## Table of longitudinal speed of sound and band gap for crystals of space group R-3

Listed here are the longitudinal speed of sound and band gap of 10 crystals of space group R-3. All values were obtained from PBEsol calculations run in VASP.

```
crystal        longitudinal speed of sound (km/s)  band gap (eV)
Pd2PtTe6                                    3.551            0.0
PdPt3Te8                                    3.842            0.0
PdPt3Se8                                    4.215            0.0
PdPt3As8                                    5.108            0.0
ScAlBi2O6                                   5.355            2.6
Sr6Li2SbAsO12                               5.783            3.1
KAlC2O6                                     6.531            4.6
CaZnC2O6                                    6.683            4.0
MnZnC2O6                                    6.751            2.1
AlInO3                                      7.323            2.6
```

Longitudinal speed of sound and band gap follow each other loosely: the crystals with a higher longitudinal speed of sound are mostly those with a larger band gap. An exception is found for MnZnC2O6 and Sr6Li2SbAsO12: MnZnC2O6 has the higher longitudinal speed of sound of the two (6.751 km/s against 5.783 km/s), yet its band gap is smaller (2.1 eV against 3.1 eV). This is also observed for AlInO3 and KAlC2O6. Here, AlInO3 is found to have the higher longitudinal speed of sound of the two (7.323 km/s, against 6.531 km/s for KAlC2O6), but a band gap of 2.6 eV, which is smaller than the 4.6 eV of KAlC2O6.

The band gaps given here were calculated with PBEsol, which typically yields values below the measured ones. Calculations of this kind do not show whether all of these crystals can actually be made, and some of them exist only on paper.